# Films that contain oxygen compared by mean nearest-neighbour distance, ionisation energy and band gap

The values below are calculated with PBE in CP2K and cover the mean nearest-neighbour distance, ionisation energy and band gap of 12 films that contain oxygen.

| crystal | crystal structure | film | mean nearest-neighbour distance (Å) | ionisation energy (eV) | band gap (eV) |
|---|---|---|---|---|---|
| GeSnO4(100) | Cmmm | 9.7 Å | 1.9390 | 7.801 | 0.323 |
| SnO2(110) | I-42d | 10.3 Å | 1.9911 | 7.985 | 1.732 |
| LaLu2AlO6(11-20) | – | 8 Å, Al at the surface | 1.9600 | 6.657 | 3.639 |
| ZrHfSe2O2(010) | – | 7 Å, Se at the surface | 2.2353 | 4.587 | 0.231 |
| Y2Si2O7(110) | C2/m | 16.1 Å | 1.7510 | 6.356 | 4.280 |
| SiO2(0001) | P3_221 | 9.1 Å | 1.5985 | 8.539 | 3.902 |
| ZrSiO4(001) | I4_1/a | 13.3 Å | 1.7464 | 7.539 | 3.983 |
| YTaO4(100) | I-4m2 | 6.0 Å | 1.9710 | 5.526 | 1.788 |
| YCuO2(11-20) | R-3m | 3.5 Å | 1.8980 | 4.897 | 2.468 |
| TiO2(100) | P4_2/mnm | 9.3 Å | 1.8513 | 7.659 | 2.378 |
| GeO2(0001) | P3_221 | 11.4 Å | 1.7592 | 8.318 | 3.351 |
| In2O3(0001) | R-3c | 9.7 Å | 2.1157 | 6.526 | 1.259 |

In most cases, the crystal with the larger mean nearest-neighbour distance has the smaller band gap. The tendency does not hold for LaLu2AlO6(11-20) and TiO2(100). With a mean nearest-neighbour distance of 1.9600 Å, LaLu2AlO6(11-20) exceeds TiO2(100) (1.8513 Å) in this respect, but its band gap of 3.639 eV is larger than that of TiO2(100), which is 2.378 eV. The band gap separates GeSnO4(100) (0.323 eV) clearly from LaLu2AlO6(11-20) (3.639 eV), even though their values of mean nearest-neighbour distance are nearly equal at 1.9390 Å and 1.9600 Å.